Volumes per atom of crystals that contain iridium

Calculated volumes per atom are given for 11 crystals that contain iridium. The calculations were done with LDA in VASP. The column of mean atomic mass comes from the formula, not from the calculations.

```
crystal              volume per atom (Å³)  mean atomic mass (u)
Ir3Ge (I4/mcm)                     14.058                162.32
LaIrSi3 (I4mm)                     17.593                 83.08
Mn3Ir (P6_3/mmc)                   11.068                 89.26
Ir3Ru2Si10 (I4/mmm)                14.966                 70.64
VIr3 (Cu3Au type)                  13.546                156.90
AlCu9PtIr (Imm2)                   11.838                 82.18
Al8Co3Ir5 (Amm2)                   12.417                 84.61
IrRu5 (P-6m2)                      13.271                116.26
IrSn2 (fluorite)                   20.975                143.21
IrMo (WC type)                     14.407                144.09
Ga3Au2Ir2Si3 (Pm)                  15.868                107.18
```

The volume per atom ranges from 11.068 Å³ for Mn3Ir to 20.975 Å³ for IrSn2. A clear link between volume per atom and mean atomic mass is not seen here. LDA usually gives volumes slightly smaller than measured. Densities are therefore slightly too high.